Computed elastic constant C44 and effective electron mass across crystals that contain lithium

This entry collects 7 crystals that contain lithium. For each one, the elastic constant C44 and effective electron mass were calculated with PBEsol, and the runs were done in VASP.

| crystal | structure | C44 (GPa) | electron mass (mₑ) |
|---|---|---|---|
| Li7AgO4 | R-3m | 5.5 | 0.951 |
| LiCdF3 | cubic perovskite | 6.5 | 0.495 |
| Na2Li2TeSe | R3m | 13.2 | 0.247 |
| Li2CuI3 | P-3m1 | 14.9 | 0.472 |
| Li2CuSb | F-43m | 65.1 | 0.472 |
| Li2LuInO4 | I-4m2 | 73.3 | 0.377 |
| LiGaO2 | P4/mmm | 139.7 | 0.169 |

There is a general tendency for a higher elastic constant C44 to go with a smaller effective electron mass. Do not expect it to hold for every pair. Li2CuSb runs against this trend. Its elastic constant C44 is higher than that of Na2Li2TeSe (65.1 GPa against 13.2 GPa), yet its effective electron mass is larger (0.472 mₑ against 0.247 mₑ). The effective electron mass spans a range from 0.169 mₑ for LiGaO2 up to 0.951 mₑ for Li7AgO4, which mark the smallest and largest values in the set.